# Densities of states near the Fermi level in crystals that contain iridium

The densities of states near the Fermi level of 15 crystals that contain iridium follow. They were calculated with VASP, using r2SCAN. The geometries come from an earlier relaxation with PBE. The mean atomic mass is taken directly from the formula.

| crystal | mean atomic mass (u) | DOS within 0.2 eV of the Fermi level (states/eV per atom) |
|---|---|---|
| Cr6PdIr (P-6m2) | 76 | 1.353 |
| FeNiIr2 (P4/mmm) | 125 | 0.860 |
| FeIr3 (Cu3Au type) | 158 | 0.844 |
| Ir4SiGe3 (I4mm) | 127 | 0.675 |
| Sr2Zr2GaIr4 (C2/m) | 133 | 0.548 |
| La2Pd3IrSn4 (P4mm) | 126 | 0.543 |
| LaNiIrAs2 (P4/nmm) | 108 | 0.496 |
| Pt5IrSiGe2 (Pm) | 149 | 0.411 |
| IrWO6 (P4/mmm) | 59 | 0.393 |
| HfIrSi2 (Pmn2_1) | 107 | 0.368 |
| Al4NiCu2Ir (Pmmm) | 61 | 0.323 |
| LaIrSi3 (I4mm) | 83 | 0.305 |
| Ni3IrSi4 (R3) | 60 | 0.259 |
| Pt2IrTe6 (C2/m) | 150 | 0.207 |
| IrTe2 (C2/m) | 149 | 0.195 |

The density of states near the Fermi level ranges from 0.195 states/eV per atom for IrTe2 to 1.353 states/eV per atom for Cr6PdIr. In this table the mean atomic mass and the density of states near the Fermi level show no clear relation.